We calculated the maximum atomic spin moments of 9 crystals of three elements with SCAN in GPAW 26.7.0. The table reports the results. The structures used here come from an earlier relaxation with PBE. The column of mean atomic masses is taken from the formulas rather than computed.

```
crystal      structure  max. spin moment of an atom (μB)  mean atomic mass (u)
CrCdTe2            R3m                               3.6                 104.9
InCoCu            P3m1                               1.6                  79.1
Fe4BiP            P4mm                               2.7                  77.2
Co4Ni3Mo         P-4m2                               2.1                  63.5
HfV3O8           P-4m2                               1.1                  38.3
MnPtSb    half-Heusler                               4.0                 123.9
MnHgTe2          P-4m2                               4.2                 127.7
MnAl4Au           I422                               2.6                  60.0
Mn2TeS           P-6m2                               4.1                  67.4
```

At 4.2 μB, the maximum atomic spin moment of MnHgTe2 is the largest in the table. At the other end stands HfV3O8, with 1.1 μB. The maximum atomic spin moment and the mean atomic mass mostly rise together in this table. Compare MnAl4Au with InCoCu. The maximum atomic spin moment is 2.6 μB for MnAl4Au and 1.6 μB for InCoCu. The mean atomic mass, however, is 60.0 u for MnAl4Au and 79.1 u for InCoCu, so it is lower for MnAl4Au. A mean maximum atomic spin moment of 4.0 μB holds for the 3 crystals that contain tellurium. The rest have a mean of 2.4 μB.